Calculations with LDA in FLEUR gave the band gaps listed here for 8 crystals of space group R-3m that contain nitrogen. All calculations use crystal structures relaxed previously with PBE. The mean atomic mass is taken from the formula rather than from the calculations.

| crystal | mean atomic mass (u) | band gap (eV) |
|---|---|---|
| Sc3Al4GaN8 | 26.5 | 1.2 |
| YSc3Al4N8 | 27.7 | 0.6 |
| ScGaN2 | 35.7 | 1.4 |
| Y3AlN4 | 43.7 | 0.3 |
| Y3GaN4 | 49.1 | 0.6 |
| Y3InN4 | 54.7 | 0.9 |
| La2PN | 80.7 | 0.0 |
| Hf3TaN4 | 96.6 | 0.0 |

- Going down the group gives a band gap that rises throughout: Y3AlN4 0.3 eV, Y3GaN4 0.6 eV, Y3InN4 0.9 eV.
- Across the table, the mean atomic mass tends to be lower in crystals whose band gap is larger.
- The tendency does not hold for Y3InN4 and Y3AlN4. Although the band gap of Y3InN4, 0.9 eV, is larger than that of Y3AlN4, 0.3 eV, its mean atomic mass of 54.7 u is higher than the 43.7 u of Y3AlN4.
- The 3 crystals that contain gallium have a mean band gap of 1.1 eV, the others one of 0.4 eV.